### Electronic permittivity and volume per atom of crystals of four elements

For 6 crystals of four elements, we calculate the electronic permittivity and volume per atom with PBEsol, running the calculations in VASP, and collect the results in the table below.

| crystal | electronic relative permittivity | volume per atom (Å³) |
|---|---|---|
| Na2LiRh3O6 (C2/m) | 6.94 | 10.310 |
| Sc2AlInN4 (P-4m2) | 6.50 | 13.520 |
| TaPbSbO6 (F-43m) | 5.45 | 13.667 |
| Ba2ScNbO6 (Fm-3m) | 5.25 | 13.738 |
| ScAl6GaN8 (F-43m) | 5.19 | 11.048 |
| Cd3Br2Cl2F2 (Fmmm) | 3.13 | 28.249 |

The volume per atom ranges from 10.310 Å³ for Na2LiRh3O6 up to 28.249 Å³ for Cd3Br2Cl2F2. Sort the crystals by volume per atom, and their electronic permittivities mostly run the other way. The trend does not hold for TaPbSbO6 and ScAl6GaN8. The volume per atom of TaPbSbO6 (13.667 Å³) exceeds that of ScAl6GaN8 (11.048 Å³), while the electronic permittivity of TaPbSbO6 (5.45) is higher than the 5.19 of ScAl6GaN8.